## Table of density of states near the Fermi level and change in volume per atom for point defects in crystals that contain copper

The following table gives calculated values of density of states near the Fermi level and change in volume per atom for 9 point defects in crystals that contain copper. All calculations used PBEsol and were run in the unnamed code.

| crystal | crystal structure | defect | DOS within 0.4 eV of the Fermi level (states/eV per atom) | change in volume (%) |
|---|---|---|---|---|
| SrCuO2 | P4/mmm | 12.5% Sb | 0.2 | 2.70 |
| TiAlCu2 | Heusler | V-doped, cell of 32 atoms | 0.5 | -0.52 |
| Mg6CuSb | Amm2 | 8.33% Cd | 0.3 | -1.86 |
| Cu3Au | Cu3Au type | Pd-doped, cell of 32 atoms | 0.3 | -0.67 |
| MnCuSb | I-4m2 | Ge-doped, cell of 24 atoms | 0.4 | -1.98 |
| NiCuS2 | P3m1 | Zn-doped, cell of 36 atoms | 0.5 | 1.13 |
| Hf2Cu | I4/mmm | 25% Zr, −0.8% biaxial strain in the (001) plane | 0.6 | 0.53 |
| Ni4CuAuSn2 | R-3m | 6.25% Co | 0.6 | -0.03 |
| Al2Cu | I4/mcm | 25% Ta | 0.4 | 7.47 |

At one end of the change in volume per atom range stands Al2Cu with 25% Ta with 7.47 %. At the other end stands Ge-doped MnCuSb with -1.98 %. Knowing the density of states near the Fermi level of a crystal in this table says little about its change in volume per atom.